The table lists the density and volume per atom of 11 crystals that contain hydrogen, calculated with PBEsol in VASP. We take the mean atomic mass from the chemical formula. No calculation is needed for it.

| crystal | structure | density (g/cm³) | mean atomic mass (u) | volume per atom (Å³) |
|---|---|---|---|---|
| AlH3 | R-3c | 1.6 | 7.5 | 8.01 |
| NaH12ClO6 | P1 | 0.9 | 8.3 | 14.56 |
| ScH3 | Fm-3m | 3.1 | 12.0 | 6.52 |
| CaH2O2 | P-3m1 | 2.4 | 14.8 | 10.38 |
| SrSiH6 | R-3 | 2.8 | 15.2 | 9.18 |
| NaMoH6 | Fm-3m | 1.7 | 15.6 | 15.32 |
| InSbH6 | Amm2 | 4.7 | 30.3 | 10.76 |
| BaTeH6 | P-1 | 2.4 | 33.9 | 23.26 |
| YbH3 | Fm-3m | 9.3 | 44.0 | 7.85 |
| HfH3 | R-3c | 9.1 | 45.4 | 8.28 |
| InH | CsCl type | 6.5 | 57.9 | 14.81 |

Of all entries, YbH3 has the highest density, at 9.3 g/cm³, and NaH12ClO6 the lowest density, at 0.9 g/cm³. The mean atomic mass and the density tend to rise together: a higher mean atomic mass usually comes with a higher density. NaMoH6 runs against this tendency: its mean atomic mass is higher than that of ScH3 (15.6 u against 12.0 u), yet its density is lower (1.7 g/cm³ against 3.1 g/cm³). More room per atom explains the lower density of NaMoH6: each atom occupies 15.32 Å³, against 6.52 Å³ in ScH3. This difference exceeds the effect of its heavier atoms.